### A table of density of states near the Fermi level and maximum atomic spin moment for films that contain aluminium

In this example we consider 14 films that contain aluminium. For each of them the density of states near the Fermi level and maximum atomic spin moment were calculated at the HSE06 level using the unnamed plane-wave code, and the results are collected in the following table. The crystal structures used here had previously been relaxed with PBEsol.

| crystal | crystal structure | film | DOS within 0.2 eV of the Fermi level (states/eV per atom) | max. spin moment of an atom (μB) |
|---|---|---|---|---|
| AlNi3(311) | Cu3Au type | 6.4 Å | 0.266 | 0.89 |
| Al2GaCo3(110) | P4/mmm | 4.0 Å | 0.236 | 1.71 |
| Al4Co3Ni2Ru3(100) | P2/m | 12.1 Å | 0.325 | 1.78 |
| Al9Co8Ru2Ge(101) | – | 11 Å, Ge at the surface | 0.251 | 1.80 |
| AlCo3Cu5(100) | – | 8 Å, Co at the surface | 0.255 | 1.99 |
| Al3Co3Cu3Ir(11-20) | – | 8 Å, Co at the surface | 0.295 | 2.14 |
| AlGa2Fe4(001) | – | 10 Å, Ga at the surface | 0.260 | 2.81 |
| AlFe4Si2(001) | – | 10 Å, Si at the surface | 0.233 | 2.88 |
| AlIn2Fe4(001) | – | 10 Å, In at the surface | 0.405 | 2.94 |
| Mn5Al3Co10Sn2(110) | – | 10 Å, Sn at the surface | 0.267 | 3.74 |
| Mn2Al3B10(10-11) | – | 10 Å, Mn at the surface | 0.123 | 3.75 |
| MnAl(101) | P4/mmm | 8.5 Å | 0.374 | 3.91 |
| MnAlCo2(110) | Heusler | 8.0 Å | 0.231 | 3.91 |
| Mn5Al3Co10Si2(110) | – | 10 Å, Si at the surface | 0.357 | 3.93 |

We find no clear connection between maximum atomic spin moment and density of states near the Fermi level among these crystals.